### On the substitution energy and change in volume per atom of aluminium-doped crystals

We calculated the substitution energy and change in volume per atom of 9 aluminium-doped crystals with LDA, running VASP, and the values are set out in the table below.

| crystal | crystal structure | defect | substitution energy (eV) | change in volume (%) |
|---|---|---|---|---|
| SiGeO4 | P-42_1m | Al-doped, cell of 24 atoms | -2.2 | -0.5 |
| GaIn3N4 | Pm | Al-doped, cell of 32 atoms | -1.8 | -0.4 |
| SiGe4Sn3 | P-43m | Al-doped, cell of 32 atoms | 0.0 | -1.2 |
| Ca3Rh4Sn13 | Pm-3n | Al-doped, cell of 40 atoms | 0.4 | -0.4 |
| Si11Ge | P3m1 | Al-doped, cell of 48 atoms | 0.7 | 0.3 |
| Mg5CdTe6 | C2 | Al-doped, cell of 36 atoms | 1.3 | -0.3 |
| Si3N4 | P6_3/m | Al-doped, cell of 28 atoms | 1.5 | 1.6 |
| SiC | zinc blende | Al-doped, cell of 54 atoms | 1.8 | 0.6 |
| MgB2 | P6/mmm | Al-doped, cell of 24 atoms | 2.7 | 7.1 |

In most cases, a crystal with a larger change in volume per atom than another also had a higher substitution energy. One exception was Al-doped SiGeO4: its change in volume per atom was larger than that of Al-doped SiGe4Sn3 (-0.5 % against -1.2 %), yet its substitution energy, -2.2 eV, was lower than the 0.0 eV of Al-doped SiGe4Sn3. Of all the crystals listed, Al-doped MgB2 had the largest change in volume per atom and Al-doped SiGe4Sn3 the smallest.

The defects were neutral, and their energies referred to atoms exchanged with the pure elements.